Computed minimum direct gap and electron affinity for films with (110) faces

We calculated the minimum direct gap and electron affinity of 11 films with (110) faces with PBE0@PBE in GPAW, and the results are listed below. The structures used here come from an earlier relaxation with PBE.

```
crystal          crystal structure                    film  minimum direct gap (eV)  electron affinity (eV)
KCl(110)                         –  11 Å, K at the surface                     6.30                     0.9
SiO2(110)                    I-42d                   8.9 Å                     6.30                     3.7
NbBO4(110)                I4_1/amd                   4.4 Å                     5.24                     4.3
KI(110)                  CsCl type                   6.1 Å                     4.76                     1.4
MgZnO2(110)                 P4/mmm                   6.4 Å                     4.71                     2.8
Cd2As2O7(110)                 C2/m                   5.6 Å                     4.60                     4.8
MgO(110)                 rock salt                  15.0 Å                     4.40                     2.0
C(110)                     diamond        12.6 Å, H-capped                     3.40                     0.5
GaN(110)               zinc blende                   8.0 Å                     3.34                     3.7
Na2LiGaAs2(110)               Cmce                   4.6 Å                     2.40                     2.5
GaInN2(110)                  I-42d                   5.1 Å                     2.25                     4.3
```

The electron affinity does not follow the minimum direct gap in any obvious way across this set of crystals. Looking down the electron affinity column, the largest value belongs to Cd2As2O7(110) (4.8 eV) and the smallest to C(110) (0.5 eV).